**Crystals of space group P-6 that contain germanium: lattice parameter a, elastic constant C33 and elastic constant C12**

Calculated values of lattice parameter a, elastic constant C33 and elastic constant C12 are reported here for 12 crystals of space group P-6 that contain germanium. All calculations used MACE-MPA-0 as implemented in MACE. Limitation: calculations like these say nothing about whether every crystal listed can be made. Several exist only on paper.

```
crystal       a (Å)  C33 (GPa)  C12 (GPa)
CaHgGeSe3    7.1833       33.3      25.41
Ti3Pt3Si2Ge  6.5124      212.9     104.33
Ge3Sn3P2N6   9.4265      176.1     110.79
Hf3Co3SiGe2  6.4464      261.7     111.92
Ti3Co3Si2Ge  6.1541      244.1     121.80
Nb3Co3Si2Ge  6.2775      298.0     139.41
Ta3Co3SiGe2  6.1811      276.9     161.12
Co3Mo3SiGe2  5.9989      276.2     162.51
Co3W3SiGe2   5.9961      283.0     166.93
Ta3Pt3SiGe2  6.5606      269.2     184.28
TaCo6SiGe    6.7718      251.7     193.15
Ta3Ru3SiGe2  6.4520      261.1     196.85
```

Ge3Sn3P2N6 has the largest lattice parameter a, at 9.4265 Å. Co3W3SiGe2 has the smallest, at 5.9961 Å. The data show a tendency for lattice parameter a to decrease as elastic constant C33 increases: entries with a higher elastic constant C33 mostly have a smaller lattice parameter a.

Ta3Pt3SiGe2 and Ti3Co3Si2Ge do not follow this tendency. Ta3Pt3SiGe2 has the higher elastic constant C33 (269.2 GPa against 244.1 GPa), but its lattice parameter a is larger (6.5606 Å against 6.1541 Å). The 7 crystals that contain cobalt have a mean lattice parameter a of 6.2608 Å. For the others the mean is 7.2270 Å.